For 13 crystals of space group P3m1 that contain tellurium, the table gives the lattice parameter a, density and formation energy. These are calculated values, obtained with LDA in SIESTA.

| crystal | a (Å) | density (g/cm³) | formation energy (eV/atom) |
|---|---|---|---|
| Mo8TeSe3 | 3.109 | 9.317 | 0.2486 |
| W2TeSe3 | 3.323 | 9.719 | -0.4064 |
| WMoTeSe3 | 3.329 | 8.585 | -0.4716 |
| WMo3Te7Se | 3.470 | 8.489 | -0.2522 |
| TiWMo2Te8 | 3.534 | 8.119 | -0.2577 |
| Zr4Te7Se | 3.826 | 6.542 | -0.8474 |
| Ga5SbTe7Se2 | 3.994 | 6.625 | -0.2106 |
| Bi8TeSe3 | 4.241 | 9.143 | -0.1514 |
| ZnCdTeSe | 4.242 | 5.790 | -0.3356 |
| Ge2BiSbTe5 | 4.244 | 7.063 | -0.1476 |
| Cd6TeSe5 | 4.286 | 5.955 | -0.4139 |
| Zn3Hg3Te5Se | 4.389 | 6.934 | -0.1527 |
| HgCdTe2 | 4.561 | 7.039 | -0.1968 |

At 4.561 Å, HgCdTe2 tops the table in lattice parameter a, while Mo8TeSe3 sits at the bottom with 3.109 Å. By and large, the density and the lattice parameter a move in opposite directions here: where the density is higher, the lattice parameter a is usually smaller. A case that breaks the pattern is Ge2BiSbTe5. Its density of 7.063 g/cm³ is higher than the 6.542 g/cm³ of Zr4Te7Se, and yet its lattice parameter a, at 4.244 Å, is larger than the 3.826 Å of Zr4Te7Se.